**Point defects in crystals that contain carbon and their calculated density of states near the Fermi level and change in volume per atom**

I used GPAW 26.7.0 with PBEsol to calculate the density of states near the Fermi level and change in volume per atom of 13 point defects in crystals that contain carbon, and the table lists the results.

| crystal | crystal structure | defect | DOS within 0.4 eV of the Fermi level (states/eV per atom) | change in volume (%) |
|---|---|---|---|---|
| Si5Ge3Sn3C5 | Pm | 10% B | 0.144 | 0.9 |
| TaNbC | P3m1 | 16.7% Pb | 0.369 | 2.7 |
| VMoC | I-4m2 | 25% W | 0.718 | 0.1 |
| SiGe5C2 | P3m1 | As-doped, cell of 32 atoms | 0.176 | 0.5 |
| Si2Ge9C | P3m1 | Bi-doped, cell of 36 atoms | 0.157 | 2.4 |
| Si3Ge2C | P3m1 | 12.5% P | 0.185 | -1.8 |
| V2AlC | P6_3/mmc | 25% Zn | 0.559 | -0.1 |
| Ge7C | P3m1 | 14.3% Ga | 0.204 | -0.9 |
| Ti3Mo3Si2C4 | P3m1 | 16.7% Hf | 0.450 | 1.9 |
| VC | rock salt | Mo-doped, cell of 32 atoms | 0.553 | 1.1 |
| TiTa5C6 | Cmmm | 16.7% Ge | 0.328 | 25.7 |
| WSiC2 | P3m1 | 25% P | 0.432 | 11.9 |
| TiTaC2 | R-3m | 12.5% S | 0.294 | 5.5 |

No clear trend links the changes in volume per atom in the table to the densities of states near the Fermi level. Crystals that contain vanadium, of which there are 3, average 0.610 states/eV per atom in density of states near the Fermi level, while the others average 0.274 states/eV per atom. At 0.718 states/eV per atom, the density of states near the Fermi level of VMoC with 25% W is the highest in the set. The lowest density of states near the Fermi level belongs to Si5Ge3Sn3C5 with 10% B, with 0.144 states/eV per atom.